**Calculated maximum atomic spin moment, gap between filled and empty levels, substitution energy and distance to the site's neighbours of point defects in crystals that contain oxygen**

Collected here are the maximum atomic spin moment, gap between filled and empty levels, substitution energy and distance to the site's neighbours of 9 point defects in crystals that contain oxygen, as obtained from r2SCAN calculations in the unnamed code.

| crystal | crystal structure | defect | max. spin moment of an atom (μB) | gap between filled and empty levels (eV) | substitution energy (eV) | mean distance to neighbours (Å) |
|---|---|---|---|---|---|---|
| ZnMoO4 | – | Li-doped, sheet, cell of 36 atoms | 0.089 | 0.000 | 0.9 | 2.03 |
| BaTiO3 | R3m | Na-doped, cell of 45 atoms | 0.046 | 0.000 | 5.1 | 2.84 |
| ThGeO4 | I4_1/amd | La-doped, cell of 36 atoms | 0.084 | 0.000 | 4.0 | 2.48 |
| GaInO3 | P6_3/mmc | Hg-doped, cell of 40 atoms | 0.197 | 0.000 | 5.2 | 2.28 |
| ScInSi2O7 | C2 | Cd-doped, cell of 44 atoms | 0.141 | 0.056 | 3.3 | 2.32 |
| SiO2 | P3_221 | Cd-doped, cell of 54 atoms | 0.418 | 0.360 | 11.4 | 2.06 |
| Mg3ZnO4 | P2/m | Cu-doped, cell of 32 atoms | 0.661 | 0.726 | 2.0 | 2.13 |
| ZnGeO3 | Pnma | P-doped, cell of 40 atoms | 0.345 | 0.903 | 6.7 | 2.27 |
| KZn2BBr2O3 | R32 | As-doped, cell of 36 atoms | 0.247 | 1.125 | 5.9 | 2.03 |

- Averaged over the 4 crystals that contain zinc, the gap between filled and empty levels is 0.689 eV. For the remaining crystals the mean is 0.083 eV.
- On the whole, a larger gap between filled and empty levels goes with a larger maximum atomic spin moment in this table.
- Compared with Cd-doped SiO2, As-doped KZn2BBr2O3 has the larger gap between filled and empty levels (1.125 eV against 0.360 eV). Even so, its maximum atomic spin moment is smaller: 0.247 μB against 0.418 μB.

Here the defects carry no charge, and their energies are taken with the pure elements as the source and sink of atoms.